**Density of states near the Fermi level and maximum atomic spin moment across a set of crystals that contain vanadium**

For 6 crystals that contain vanadium, we calculated the density of states near the Fermi level and maximum atomic spin moment with revPBE in SIESTA, and the results are listed in the table. The mean atomic mass in the table is not a calculated result. It follows directly from the chemical formula.

| crystal | mean atomic mass (u) | DOS within 0.2 eV of the Fermi level (states/eV per atom) | max. spin moment of an atom (μB) |
|---|---|---|---|
| VFeO3 (R32) | 30.96 | 0.89 | 3.6 |
| NbVO4 (Cmmm) | 34.64 | 0.58 | 1.7 |
| Sr2VO4 (I4/mmm) | 41.45 | 0.35 | 0.8 |
| TaVO4 (Cmmm) | 49.31 | 0.52 | 1.8 |
| VWO4 (Cmmm) | 49.80 | 0.42 | 1.8 |
| NbVSe4 (Cmmm) | 76.62 | 0.74 | 1.9 |

The density of states near the Fermi level runs from 0.35 states/eV per atom for Sr2VO4 up to 0.89 states/eV per atom for VFeO3. In most cases, going to a crystal with a higher density of states near the Fermi level also brings a larger maximum atomic spin moment. The tendency does not hold everywhere. Take NbVO4 and VWO4: NbVO4 has the higher density of states near the Fermi level, 0.58 states/eV per atom against 0.42 states/eV per atom, but its maximum atomic spin moment of 1.7 μB is smaller than the 1.8 μB of VWO4.